Maximum atomic spin moments across crystals of space group R3m

Below are 8 crystals of space group R3m with their maximum atomic spin moments, calculated with vdW-DF-cx using SIESTA 5.4.2. All structures had been relaxed with PBEsol before these calculations. The mean atomic mass is set by the formula alone, not by the calculations.

```
crystal     mean atomic mass (u)  max. spin moment of an atom (μB)
Li2Mn3CuO8                  26.4                             2.594
FeNiPdPt                   104.0                             2.807
CrAgS2                      56.0                             2.957
Li2Mn3FeO8                  25.9                             3.606
CrAgTeSe                    91.6                             3.179
NbCrSiC                     46.2                             0.364
Li2Mn3NiO8                  26.1                             2.636
Li2Mn3CoO8                  26.1                             2.617
```

The maximum atomic spin moment does not follow the mean atomic mass in any clear way. The largest maximum atomic spin moment belongs to Li2Mn3FeO8 (3.606 μB), the smallest maximum atomic spin moment to NbCrSiC (0.364 μB).